# Crystals that contain rubidium: band gaps

This table gives the band gaps of 11 crystals that contain rubidium. The figures were calculated, using LDA within the unnamed code. The column of mean atomic masses needs no calculation, since it comes straight from the formula.

```
crystal                     mean atomic mass (u)  band gap (eV)
RbOH (Cmc2_1)                              34.16           3.83
Rb2TiCl6 (Fm-3m)                           47.94           2.06
RbBi (CsCl type)                          147.22           0.00
RbBr (zinc blende)                         82.69           3.92
RbAu (CsCl type)                          141.22           0.14
RbCdF3 (cubic perovskite)                  50.97           2.96
RbCaF3 (cubic perovskite)                  36.51           6.64
Rb2Pt3S4 (Fmmm)                            98.27           1.21
RbCl (P4/mmm)                              60.46           1.38
RbAuBr3 (cubic perovskite)                104.43           0.00
RbCl (CsCl type)                           60.46           5.11
```

The mean atomic mass and the band gap tend to move in opposite directions: a higher mean atomic mass mostly goes with a smaller band gap. The trend does not hold for RbBr and Rb2TiCl6. Although the mean atomic mass of RbBr is higher (82.69 u against 47.94 u), its band gap of 3.92 eV is larger than the 2.06 eV of Rb2TiCl6.